## Computed minimum direct gap, density, lattice parameter a and formation energy of crystals of space group P-42m

The minimum direct gap, density, lattice parameter a and formation energy in the following table were computed in GPAW with PBEsol, for 14 crystals of space group P-42m.

```
crystal     minimum direct gap (eV)  density (g/cm³)  a (Å)  formation energy (eV/atom)
ZrHf3O8                       4.466             9.54   5.05                     -3.5245
Zr3HfO8                       4.231             7.31   5.06                     -3.5277
Zr2HfTiO8                     3.422             6.96   5.04                     -3.4242
TaNbCu6S8                     1.923             4.70   5.44                     -0.6312
Al2GaInN4                     1.838             5.11   4.58                     -0.8032
Al2GaInP4                     1.524             3.47   5.58                     -0.4287
ZrHf3S8                       0.771             6.17   6.17                     -1.3945
Zr2HfTiS8                     0.593             4.74   6.18                     -1.3403
Li2AuAsS4                     0.574             4.16   5.47                     -0.4976
Al2GaInSb4                    0.484             4.98   6.24                     -0.1096
ZrHf3Se8                      0.341             7.57   6.47                     -1.0580
Si5GeSn2                      0.260             3.95   5.73                      0.1115
Si14GeSn                      0.208             2.89   5.52                      0.0381
Ga5CuTe8                      0.186             5.81   5.88                     -0.2730
```

- ZrHf3O8 has the largest minimum direct gap in the table, 4.466 eV, and Ga5CuTe8 the smallest, 0.186 eV.
- The minimum direct gap and the formation energy mostly move in opposite directions here: when the minimum direct gap is larger, the formation energy tends to be lower.
- Compare Al2GaInP4 and ZrHf3Se8: the minimum direct gap is larger for Al2GaInP4 (1.524 eV, against 0.341 eV), but the formation energy is higher (-0.4287 eV/atom, against -1.0580 eV/atom).
- TaNbCu6S8 and ZrHf3S8 go against the tendency as well: TaNbCu6S8 has the larger minimum direct gap (1.923 eV against 0.771 eV), yet its formation energy of -0.6312 eV/atom is higher than the -1.3945 eV/atom of ZrHf3S8.
- Taking the 3 crystals that contain oxygen on their own, their minimum direct gap averages 4.040 eV, against 0.791 eV for the rest.
- In the series ZrHf3O8 4.466 eV, ZrHf3S8 0.771 eV, ZrHf3Se8 0.341 eV, only one element changes, moving down a group of the periodic table, and the minimum direct gap falls at every step.